**Maximum shift of a host atom and defect formation energy of oxygen interstitials**

13 oxygen interstitials. Columns: maximum shift of a host atom and defect formation energy. Values calculated with MACE-MPA-0+D3(BJ), run in MACE 0.3.16.

```
crystal       crystal structure                                                                     defect  max. shift of a host atom (Å)  defect formation energy (eV)
Mg2Zn3CdTe6                P3m1                                           O interstitial, cell of 37 atoms                            0.7                         -2.38
Al3Ga4As7                    C2                                           O interstitial, cell of 29 atoms                            0.9                         -1.87
Zr2HfS6                   P-3m1                                           O interstitial, cell of 37 atoms                            1.4                         -1.64
La2SO2                    P-3m1                                           O interstitial, cell of 31 atoms                            0.4                         -1.03
AgSbBr4                    P2/m                                           O interstitial, cell of 25 atoms                            1.5                         -0.94
Bi2Sb2Te3Se3                R3m                                           O interstitial, cell of 31 atoms                            0.5                         -0.89
Te                           C2  O interstitial, −2% biaxial strain in the (11-20) plane, cell of 25 atoms                            0.3                         -0.62
LiNbO2                 P6_3/mmc                                           O interstitial, cell of 33 atoms                            0.3                          0.43
Ba2ZrTiO6                  Pmm2                                           O interstitial, cell of 41 atoms                            0.7                          1.15
MgZnSiO4                   Imma                                           O interstitial, cell of 29 atoms                            1.1                          1.52
Zn3AlInO6                   R3m                                           O interstitial, cell of 34 atoms                            0.7                          1.54
Na2SO4                     Fddd                                           O interstitial, cell of 29 atoms                            0.7                          1.88
GaInO3                      R-3                                           O interstitial, cell of 41 atoms                            0.7                          1.96
```

Crystals that contain tellurium: 3, mean maximum shift of a host atom 0.5 Å. All others: mean 0.8 Å. Checked maximum shift of a host atom against defect formation energy: no clear connection in these data. The defects considered carry no charge, and their energies assume atoms exchanged with the pure elements.